For 9 films with (11-20) faces, the mean nearest-neighbour distance, band gap and work function were calculated with PBE using VASP. The results are given below.

```
crystal         crystal structure                    film  mean nearest-neighbour distance (Å)  band gap (eV)  work function (eV)
Ni2SeS(11-20)               P-6m2                   5.4 Å                               2.2851            0.0                5.02
IrRuSi4(11-20)               R-3m                   4.0 Å                               2.3796            0.0                4.72
HfWC(11-20)                     –  8 Å, Hf at the surface                               2.1147            0.0                3.49
Hf(11-20)                     hcp                   9.6 Å                               3.0266            0.0                3.18
InAgSn(11-20)                P3m1                   5.1 Å                               2.9304            0.0                4.10
TiNbN2(11-20)               P-6m2                   4.4 Å                               2.0456            0.0                3.80
PtTe2(11-20)            CdI2 type                  10.1 Å                               2.6325            0.0                4.79
Mg4SiGe(11-20)               R-3m                   6.8 Å                               2.7272            0.0                4.10
NbN(11-20)                WC type                   4.4 Å                               2.1150            0.0                3.81
```

In these data, the work function gives no clear indication of the mean nearest-neighbour distance. Of the crystals listed, Hf(11-20) has the largest mean nearest-neighbour distance (3.0266 Å) and TiNbN2(11-20) the smallest mean nearest-neighbour distance (2.0456 Å).